**Calculated density, formation energy and volume per atom for crystals that contain molybdenum**

What follows is a table of 9 crystals that contain molybdenum. The density, formation energy and volume per atom in it were calculated at the rev-vdW-DF2 level with VASP.

```
crystal,structure,density (g/cm³),formation energy (eV/atom),volume per atom (Å³)
Nb2Mo3,C2/m,9.602,-0.082,16.38
W3MoTe6Se2,Pmm2,8.951,-0.204,24.29
NbMoTe2Se2,P-6m2,7.136,-0.568,23.35
Mo2Te2SeS,P3m1,7.041,-0.518,21.94
VMoTe3Se,P3m1,7.039,-0.360,23.93
MoTeS,Pm,6.500,-0.598,21.77
MoSnSe4,P2/m,6.254,-0.330,23.48
Mo2TeS3,P-6m2,5.896,-0.784,19.51
ReMo3S8,P-6m2,5.703,-0.874,17.73
```

If you sort by formation energy, Nb2Mo3 comes out on top with -0.082 eV/atom and ReMo3S8 at the bottom with -0.874 eV/atom. Looking down the columns, crystals with a higher density usually also show a higher formation energy. NbMoTe2Se2 and MoSnSe4 go against the trend. The density is higher for NbMoTe2Se2 (7.136 g/cm³ versus 6.254 g/cm³), but the formation energy of NbMoTe2Se2 (-0.568 eV/atom) is lower than that of MoSnSe4 (-0.330 eV/atom). The mean formation energy is -0.694 eV/atom for the 4 crystals that contain sulfur and -0.309 eV/atom for all the others.

Bear in mind that some of these crystals exist only on paper, and calculations of this kind cannot tell whether all of them can be made.